**Calculated shear modulus, electron mean free path at 300 K and basal-plane phonon-limited resistivity at 300 K of crystals of three elements**

Calculated shear modulus, electron mean free path at 300 K and basal-plane phonon-limited resistivity at 300 K are given for 12 crystals of three elements, using PBEsol as implemented in the unnamed plane-wave code.

| crystal | structure | shear modulus (GPa) | electron mean free path at 300 K (nm) | basal-plane phonon-limited resistivity at 300 K (μΩ cm) |
|---|---|---|---|---|
| HfNbC2 | P4/nmm | 208.59 | 4.1 | 40.29 |
| ZrHfC2 | P4/mmm | 178.94 | 22.5 | 15.77 |
| TaCo6W | P-6m2 | 148.86 | 8.4 | 17.85 |
| Ta2WN3 | P-6 | 142.15 | 4.1 | 33.19 |
| TaVN | P3m1 | 139.31 | 7.3 | 15.63 |
| TiTaB2 | P4/mmm | 136.59 | 15.9 | 6.28 |
| NbMoGe4 | P4/mmm | 132.47 | 10.3 | 16.98 |
| LaZrN2 | R-3m | 123.13 | 8.4 | 15.57 |
| TaPt6Mo | P-6m2 | 113.49 | 7.2 | 21.66 |
| SrGa2Pt3 | P6/mmm | 69.19 | 14.6 | 33.51 |
| Ti2NiMo | P4/mmm | 49.34 | 3.7 | 26.88 |
| Ag2AuSn | P-3m1 | 22.51 | 11.0 | 7.85 |

Within this table, shear modulus gives little indication of basal-plane phonon-limited resistivity at 300 K. The highest shear modulus in the table belongs to HfNbC2 (208.59 GPa), the lowest to Ag2AuSn (22.51 GPa).